# Calculated band gap and effective hole mass for crystals that contain tellurium

Below are 14 crystals that contain tellurium. For each, the band gap and effective hole mass were calculated with r2SCAN+D3(BJ), using VASP.

\begin{tabular}{lrrr}
\hline
crystal & structure & band gap (eV) & hole mass (mₑ) \\
\hline
Mg2Sc2Te2S3 & P-3m1 & 1.863 & 3.5 \\
Bi4Te3S3 & R3m & 0.550 & 1.6 \\
Bi4Sb4Te5SeS6 & Pm & 0.662 & 1.4 \\
Mo4Te3SeS4 & Pm & 0.871 & 1.2 \\
WMoTeSe3 & P3m1 & 0.447 & 1.2 \\
W4Te3Se5 & Pm & 0.991 & 1.0 \\
W2TeSe2S & Cm & 0.955 & 0.9 \\
Na2Te & antifluorite & 2.773 & 0.7 \\
Sc4Bi2Te8Se & Cm & 0.846 & 0.5 \\
Sc6Te7Se2 & C2/m & 0.968 & 0.3 \\
Ga4TeSe3 & P3m1 & 1.015 & 0.3 \\
AlGa2In5Te3Se5 & Pm & 0.775 & 0.3 \\
Bi4TeSe3S2 & Cm & 0.556 & 0.3 \\
Bi2Sb4Te9 & Cm & 0.417 & 0.1 \\
\hline
\end{tabular}

In this table, the band gap and the effective hole mass show no clear relation. The 10 crystals that contain selenium have a mean band gap of 0.809 eV. For the others, the mean is 1.401 eV.